# Sheets that contain sulfur: mean nearest-neighbour distance and minimum direct gap

This table covers 8 sheets that contain sulfur. For each crystal it gives the mean nearest-neighbour distance and minimum direct gap. The values come from calculations with r2SCAN+D3(BJ) in VASP.

```
crystal                    form  mean nearest-neighbour distance (Å)  minimum direct gap (eV)
ZnPS3                  2 layers                               2.1270                      3.0
GaS         parallel, S over Ga                               2.3266                      2.8
Ga4Se3S                2 layers                               2.4064                      2.1
ZrS2                   2 layers                               2.5643                      2.0
In6Se5S                2 layers                               2.6141                      1.6
PtSeS                  3 layers                               2.4381                      1.2
Bi3SbTe4S2             2 layers                               2.9284                      0.7
ZrPtSe2S2              4 layers                               2.4770                      0.5
```

Crystals with a larger mean nearest-neighbour distance mostly have a smaller minimum direct gap. An exception is ZrS2. Its mean nearest-neighbour distance of 2.5643 Å is larger than the 2.4381 Å of PtSeS. Its minimum direct gap of 2.0 eV is larger than the 1.2 eV of PtSeS.